# Calculated band gap and formation energy of crystals of space group Amm2 that contain oxygen

For this screening we calculated the band gap and formation energy of 14 crystals of space group Amm2 that contain oxygen using PBE as implemented in GPAW 26.7.0, and the results are collected in the table. Unlike the other columns, the mean atomic mass is taken straight from the formula.

```
crystal        band gap (eV)  mean atomic mass (u)  formation energy (eV/atom)
MoTeSeO9               0.000                 37.21                      −0.782
CaSnSeO2               0.000                 53.95                      −1.425
MgFeS2O8               0.229                 22.69                      −1.541
MgV2SiO8               0.832                 23.52                      −2.204
LaLu2FeO6              0.872                 64.07                      −2.816
Ta3VO10                1.868                 53.84                      −2.586
PbTiO3                 2.162                 60.61                      −2.277
ZrHfSn2Pb4O12          2.205                 76.40                      −1.925
LaTaPb2O6              2.629                 83.03                      −2.230
Ta3SbO10               2.958                 58.90                      −2.355
KScZr2O6               3.403                 36.25                      −3.051
KLaHf2O6               3.551                 63.10                      −3.224
Ba3ZrHfSnO9            3.561                 62.96                      −2.935
NaLaHf2O6              3.728                 61.49                      −3.186
```

- There is a general tendency for a larger band gap to come with a lower formation energy, with some exceptions.
- Compare LaTaPb2O6 with LaLu2FeO6: the band gap is larger for LaTaPb2O6 (2.629 eV against 0.872 eV), while the formation energy is higher (−2.230 eV/atom against −2.816 eV/atom).
- Of all the crystals, 4 contain hafnium. Their mean band gap is 3.261 eV, against 1.495 eV for the remaining ones.